Density of states near the Fermi level, maximum atomic spin moment and formation energy of crystals that contain molybdenum, as calculated

What you see in the table are the density of states near the Fermi level, maximum atomic spin moment and formation energy of 6 crystals that contain molybdenum, calculated with PBEsol using VASP 6.6.1. The column with the mean atomic mass needs no calculation at all. You can read it off the formula.

```
crystal,DOS within 0.2 eV of the Fermi level (states/eV per atom),max. spin moment of an atom (μB),mean atomic mass (u),formation energy (eV/atom)
Ti3CrMoN5 (I4mm),0.4,2.21,36.2,-1.3508
FeMoSn (P6_3/mmc),0.8,2.04,90.2,0.1664
NbCrMoN3 (Imm2),0.5,2.49,47.1,-0.7258
TiCu4Mo (F-43m),1.3,0.25,66.3,0.1256
Ag4Mo (I4/m),0.6,1.86,105.5,0.4942
Au7Mo (Fm-3m),0.6,2.44,184.3,0.2473
```

The formation energy is highest for Ag4Mo (0.4942 eV/atom) and lowest for Ti3CrMoN5 (-1.3508 eV/atom). Roughly speaking, the crystals that have the higher formation energy are also the ones with the higher mean atomic mass, though there are exceptions. One pair that breaks the pattern is Ag4Mo and Au7Mo. The formation energy of Ag4Mo is 0.4942 eV/atom and that of Au7Mo is 0.2473 eV/atom, yet the mean atomic mass of Ag4Mo, 105.5 u, is lower than the 184.3 u of Au7Mo.